# Table of ionisation energy, minimum direct gap and electron affinity, films that contain phosphorus

The following table contains the ionisation energy, minimum direct gap and electron affinity of 12 films that contain phosphorus. All values are calculated, using HSE06@PBE in GPAW. Prior to these calculations, all structures had been relaxed using PBE.

```json
[
  {"crystal": "K3GaP2(110)", "crystal structure": "C2/c", "film": "14.6 Å", "ionisation energy (eV)": 3.9, "minimum direct gap (eV)": 1.841, "electron affinity (eV)": 2.2},
  {"crystal": "GaInP2(100)", "crystal structure": "Pmn2_1", "film": "4.0 Å", "ionisation energy (eV)": 6.2, "minimum direct gap (eV)": 2.728, "electron affinity (eV)": 3.4},
  {"crystal": "Al2AsP(11-20)", "crystal structure": "P3m1", "film": "7.9 Å", "ionisation energy (eV)": 6.1, "minimum direct gap (eV)": 2.518, "electron affinity (eV)": 3.6},
  {"crystal": "Al3InP4(11-20)", "crystal structure": "P3m1", "film": "9.9 Å", "ionisation energy (eV)": 6.0, "minimum direct gap (eV)": 2.442, "electron affinity (eV)": 3.6},
  {"crystal": "AlGa3AsP3(010)", "crystal structure": "Cm", "film": "7.9 Å", "ionisation energy (eV)": 5.8, "minimum direct gap (eV)": 2.372, "electron affinity (eV)": 3.8},
  {"crystal": "Al2Ga3AsP4(100)", "crystal structure": "Imm2", "film": "7.9 Å", "ionisation energy (eV)": 5.9, "minimum direct gap (eV)": 2.018, "electron affinity (eV)": 3.9},
  {"crystal": "InP(10-10)", "crystal structure": "wurtzite", "film": "7.3 Å", "ionisation energy (eV)": 5.6, "minimum direct gap (eV)": 1.743, "electron affinity (eV)": 3.9},
  {"crystal": "GaInAsP(010)", "crystal structure": "Pmc2_1", "film": "14.3 Å", "ionisation energy (eV)": 5.2, "minimum direct gap (eV)": 1.304, "electron affinity (eV)": 3.9},
  {"crystal": "AlGa5P6(010)", "crystal structure": "Cm", "film": "11.7 Å", "ionisation energy (eV)": 5.8, "minimum direct gap (eV)": 2.404, "electron affinity (eV)": 4.0},
  {"crystal": "AlGa2As2P(11-20)", "crystal structure": "P3m1", "film": "10.0 Å", "ionisation energy (eV)": 5.6, "minimum direct gap (eV)": 1.892, "electron affinity (eV)": 4.1},
  {"crystal": "Al4GaAs2P3(100)", "crystal structure": "Imm2", "film": "5.9 Å", "ionisation energy (eV)": 5.9, "minimum direct gap (eV)": 1.247, "electron affinity (eV)": 4.9},
  {"crystal": "GaBP2(11-20)", "crystal structure": "P3m1", "film": "5.3 Å", "ionisation energy (eV)": 5.7, "minimum direct gap (eV)": 1.090, "electron affinity (eV)": 5.0}
]
```

GaInP2(100) shows the highest ionisation energy, 6.2 eV, whereas K3GaP2(110) shows the lowest, 3.9 eV. A higher ionisation energy generally goes together with a larger minimum direct gap in this table.

Al4GaAs2P3(100) and AlGa2As2P(11-20) run against this tendency. Al4GaAs2P3(100) has the higher ionisation energy of the two (5.9 eV against 5.6 eV), yet its minimum direct gap is smaller (1.247 eV against 1.892 eV). For the 7 entries that contain aluminium, the ionisation energy averages 5.9 eV. The remaining entries average 5.3 eV.